# Computed transverse speed of sound, Young's modulus, density of states near the Fermi level and longitudinal speed of sound for crystals of space group P-6m2 that contain tungsten

Using VASP 6.6.1, the transverse speed of sound, Young's modulus, density of states near the Fermi level and longitudinal speed of sound were calculated at the PBEsol level for 14 crystals of space group P-6m2 that contain tungsten, and the values are summarised in the following table.

\begin{tabular}{lrrrr}
\hline
crystal & transverse speed of sound (km/s) & Young's modulus (GPa) & DOS within 0.2 eV of the Fermi level (states/eV per atom) & longitudinal speed of sound (km/s) \\
\hline
W2SiGe & 3.010 & 297.34 & 0.324 & 5.4 \\
Pt3Ru3W2 & 2.957 & 411.11 & 0.648 & 5.5 \\
Ir3Ru3W2 & 3.496 & 561.15 & 0.504 & 6.0 \\
Ta2W3CN4 & 3.404 & 466.99 & 0.405 & 6.3 \\
NbAlWC & 3.688 & 323.20 & 0.387 & 6.3 \\
Ta2W3C5 & 3.899 & 570.16 & 0.419 & 6.7 \\
AlWC2 & 3.439 & 265.71 & 0.238 & 6.7 \\
TaW2C3 & 3.986 & 599.04 & 0.346 & 6.8 \\
NbW2CN2 & 4.330 & 620.57 & 0.295 & 7.3 \\
V2W3C5 & 4.270 & 546.71 & 0.536 & 7.4 \\
TiW2CN2 & 4.608 & 651.27 & 0.247 & 7.6 \\
Nb2WCN2 & 4.413 & 517.78 & 0.272 & 7.6 \\
VWN2 & 4.541 & 598.13 & 0.468 & 7.7 \\
WMo2C3 & 4.893 & 650.08 & 0.192 & 8.1 \\
\hline
\end{tabular}

The highest longitudinal speed of sound in the table is that of WMo2C3 (8.1 km/s), and the lowest is that of W2SiGe (5.4 km/s). The longitudinal speed of sound and the transverse speed of sound broadly increase together across the table.

AlWC2 and NbAlWC depart from this pattern: with 6.7 km/s against 6.3 km/s, AlWC2 has the higher longitudinal speed of sound, yet its transverse speed of sound of 3.439 km/s is lower than the 3.688 km/s found for NbAlWC. Averaged over the 10 crystals that contain carbon, the longitudinal speed of sound is 7.1 km/s. For the other crystals the mean is 6.2 km/s.